## Computed elastic constant C44 and elastic constant C12 for a set of crystals that contain aluminium

For 9 crystals that contain aluminium, the elastic constant C44 and elastic constant C12 listed here were obtained from calculations with MACE-MPA-0, carried out in MACE 0.3.16.

```
crystal	structure	C44 (GPa)	C12 (GPa)
AlIn2Sb2P	I-4m2	30.34	24.5
Al5In2	R-3m	13.44	43.8
LaAl3Pd2	P6/mmm	54.52	56.9
CrAl5	P6_322	52.73	60.9
ScAl2GaN4	P3m1	48.30	109.0
Nb3Al	R-3m	47.87	136.0
TaAlCoRh	P4mm	89.95	140.0
AlB3P2N2	P3m1	85.15	151.4
YTiAl2O6	R3	83.71	165.2
```

The highest elastic constant C12 in the table belongs to YTiAl2O6 (165.2 GPa). The lowest is that of AlIn2Sb2P (24.5 GPa). Crystals with a higher elastic constant C12 tend, on the whole, to have a higher elastic constant C44 as well. Compare Nb3Al and LaAl3Pd2: the elastic constant C12 is higher for Nb3Al (136.0 GPa against 56.9 GPa), whereas the elastic constant C44 of Nb3Al is lower (47.87 GPa against 54.52 GPa). This does not follow the tendency. An additional case of this kind is given by YTiAl2O6 and TaAlCoRh, for which the higher elastic constant C12 belongs to YTiAl2O6 (165.2 GPa, compared with 140.0 GPa for TaAlCoRh), whereas the elastic constant C44 of YTiAl2O6 is lower (83.71 GPa, compared with 89.95 GPa).